# Values of formation energy and maximum zone-centre phonon frequency without LO shift in crystals of space group Amm2 that contain oxygen

This entry gives the calculated formation energy and maximum zone-centre phonon frequency without LO shift for 15 crystals of space group Amm2 that contain oxygen, obtained with MACE-MPA-0 in MACE.

```
crystal,formation energy (eV/atom),"max. phonon at Γ, no LO shift (cm⁻¹)"
La4Se3S2O2,-2.24,377.6
InSb3Se2O4,-1.03,474.0
InBi3Se2O4,-1.08,484.0
MgHgO2,-1.46,487.5
Mg2ZnCuO4,-1.87,550.7
InAs3Se2O4,-0.76,562.3
ScPb2BiO6,-1.75,570.0
Li8SnPbO8,-1.85,626.9
Zr2NbSnO8,-2.81,653.8
Ba3LaTaAl3O12,-3.07,734.7
TaGe2BiO6,-1.82,755.2
KHf2AlO6,-3.02,786.4
Ca2ZrTiO6,-3.27,787.4
Ca3LaTaAl3O12,-3.14,827.3
RbKTa2O6,-2.77,835.7
```

Of all entries, RbKTa2O6 has the highest maximum zone-centre phonon frequency without LO shift (835.7 cm⁻¹) and La4Se3S2O2 the lowest maximum zone-centre phonon frequency without LO shift (377.6 cm⁻¹). In most pairs of crystals, the one with the higher maximum zone-centre phonon frequency without LO shift has the lower formation energy. Against the trend, the formation energy of InAs3Se2O4 is higher than that of La4Se3S2O2, -0.76 eV/atom against -2.24 eV/atom, although its maximum zone-centre phonon frequency without LO shift is higher, 562.3 cm⁻¹ against 377.6 cm⁻¹. The 4 crystals that contain selenium have a mean maximum zone-centre phonon frequency without LO shift of 474.5 cm⁻¹, the others a mean of 692.3 cm⁻¹.